## Formation energy, band gap and effective hole mass of crystals that contain sulfur

The formation energy, band gap and effective hole mass of 6 crystals that contain sulfur were computed at the PBE level with GPAW 26.7.0. The table below collects the results. The column for mean atomic mass was derived from the chemical formula, not calculated. Band gaps calculated with PBE are usually smaller than measured ones.

| crystal | formation energy (eV/atom) | mean atomic mass (u) | band gap (eV) | hole mass (mₑ) |
|---|---|---|---|---|
| CdPb3Te3S (Pmm2) | -0.299 | 143.6 | 0.5 | 0.5 |
| Pb2TeS (Pm) | -0.423 | 143.5 | 0.5 | 0.2 |
| Mg2Pb4SeS5 (P3m1) | -0.687 | 93.1 | 1.3 | 1.2 |
| MgHgS2 (R3m) | -0.801 | 72.3 | 0.8 | 0.3 |
| CsLiS2 (P3m1) | -0.728 | 51.0 | 1.0 | 2.1 |
| SiGeS4 (P2_1) | -0.385 | 38.2 | 1.8 | 1.6 |

Mean atomic mass and band gap tended to move in opposite directions: where the mean atomic mass was higher, the band gap was mostly smaller. Mg2Pb4SeS5 was an exception when compared with MgHgS2. Its mean atomic mass was higher, 93.1 u against 72.3 u, and yet its band gap was larger, 1.3 eV against 0.8 eV. Averaged over the 3 crystals that contain lead, the band gap was 0.8 eV. For the remaining crystals the mean was 1.2 eV.